Using PET-OMAD-S in UPET 0.3.1, we calculated the mean nearest-neighbour distance and density of 8 crystals of space group F-43m, which the table below summarizes. The mean atomic mass is not a calculated result but follows directly from the chemical formula.

```
crystal,mean nearest-neighbour distance (Å),mean atomic mass (u),density (g/cm³)
CsKAgBiI6,3.183,125,4.921
CaZrIr4,2.762,150,14.783
Cd8Te6SeS,2.684,111,5.730
Ga2AsP,2.383,61,4.766
BaCaZrSnO6,2.218,48,5.802
ZnGa4CdO8,2.004,42,6.329
SiGe5N8,1.882,36,6.185
ZnWO4,1.800,52,3.364
```

Where the mean atomic mass is higher, the mean nearest-neighbour distance is usually larger too. Compared with ZnGa4CdO8, ZnWO4 has a higher mean atomic mass (52 u against 42 u) but a smaller mean nearest-neighbour distance (1.800 Å against 2.004 Å), contrary to the trend.